**Point defects in crystals that contain silicon: defect formation energy, outward shift of the neighbours and maximum shift of a host atom**

The table that follows gathers 8 point defects in crystals that contain silicon together with their defect formation energy, outward shift of the neighbours and maximum shift of a host atom. The values are not measured but calculated, with PET-OMat-S as implemented in UPET 0.3.1.

| crystal | crystal structure | defect | defect formation energy (eV) | mean outward shift of neighbours (Å) | max. shift of a host atom (Å) |
|---|---|---|---|---|---|
| Si7Sn2C | Cm | Sn vacancy (site 2 of 2), cell of 29 atoms | 1.2 | -0.7 | 1.320 |
| LaYPt4Si4 | Cmmm | Si-on-Pt antisite (site 1 of 2), cell of 30 atoms | 1.1 | 0.0 | 0.053 |
| CoNiSi4 | R-3m | Si vacancy (4-fold site), cell of 23 atoms | 1.8 | 0.0 | 0.056 |
| NiSi2 | I4/mcm | Si vacancy, +0.8% biaxial strain in the (001) plane, cell of 23 atoms | 0.3 | 0.1 | 0.201 |
| Si3Ge4Sn | P-43m | Sn-on-Si antisite, cell of 32 atoms | 0.1 | 0.2 | 0.186 |
| Mg2SiGeO6 | R3 | Ge vacancy, cell of 39 atoms | 9.9 | 0.2 | 0.352 |
| GeSiC2 | R3m | Ge-on-C antisite (next to 1 Ge and 3 Si), cell of 28 atoms | 3.0 | 0.3 | 0.272 |
| Si3Ge4C | R3m | Si-on-C antisite, cell of 32 atoms | -2.7 | 0.3 | 0.301 |

The maximum shift of a host atom gives little indication of the defect formation energy here. The two do not appear to be related in any clear way.

For the defect energies, I take the pure elements as the source and sink of atoms and consider only neutral defects.